For 12 films with (10-10) faces that contain ruthenium, I calculated the surface energy and work function with PBEsol in Quantum ESPRESSO 7.5, and the results are in the table below.

```json
[
  {"crystal": "ZrRuAs(10-10)", "crystal structure": "P-62m", "film": "5.7 Å", "surface energy (J/m²)": 2.312, "work function (eV)": 3.78},
  {"crystal": "TiNb3Al2Ru6(10-10)", "crystal structure": "P-3m1", "film": "11.3 Å", "surface energy (J/m²)": 2.937, "work function (eV)": 4.04},
  {"crystal": "Ru2B3(10-10)", "crystal structure": "P6_3/mmc", "film": "10.0 Å", "surface energy (J/m²)": 2.868, "work function (eV)": 5.11},
  {"crystal": "CuRu(10-10)", "crystal structure": "R-3m", "film": "6.0 Å", "surface energy (J/m²)": 2.516, "work function (eV)": 4.79},
  {"crystal": "RuRe(10-10)", "crystal structure": "R-3m", "film": "5.5 Å", "surface energy (J/m²)": 3.375, "work function (eV)": 4.69},
  {"crystal": "Ni2RuSi6(10-10)", "crystal structure": "P-3m1", "film": "13.3 Å", "surface energy (J/m²)": 1.564, "work function (eV)": 4.83},
  {"crystal": "TiNbAl2Ru4(10-10)", "crystal structure": "R-3m", "film": "6.2 Å", "surface energy (J/m²)": 3.010, "work function (eV)": 4.30},
  {"crystal": "NiRu(10-10)", "crystal structure": "R-3m", "film": "3.7 Å", "surface energy (J/m²)": 2.998, "work function (eV)": 4.83},
  {"crystal": "ZrRu2(10-10)", "crystal structure": "P6_3/mmc", "film": "13.3 Å", "surface energy (J/m²)": 2.762, "work function (eV)": 3.94},
  {"crystal": "NiRuSi(10-10)", "crystal structure": "P-62m", "film": "17.3 Å", "surface energy (J/m²)": 2.311, "work function (eV)": 5.06},
  {"crystal": "Al6Co2NiRu3(10-10)", "crystal structure": "P-3m1", "film": "7.1 Å", "surface energy (J/m²)": 2.874, "work function (eV)": 4.60},
  {"crystal": "Ru(10-10)", "crystal structure": "hcp", "film": "7.0 Å", "surface energy (J/m²)": 3.367, "work function (eV)": 4.95}
]
```

I can't see any clear relation between the work function and the surface energy in this table. With 4.79 eV for CuRu(10-10) and 4.83 eV for Ni2RuSi6(10-10), the work function is close, but the surface energy comes out at 2.516 J/m² and 1.564 J/m² respectively. In terms of surface energy, the range runs from 1.564 J/m² for Ni2RuSi6(10-10) up to 3.375 J/m² for RuRe(10-10).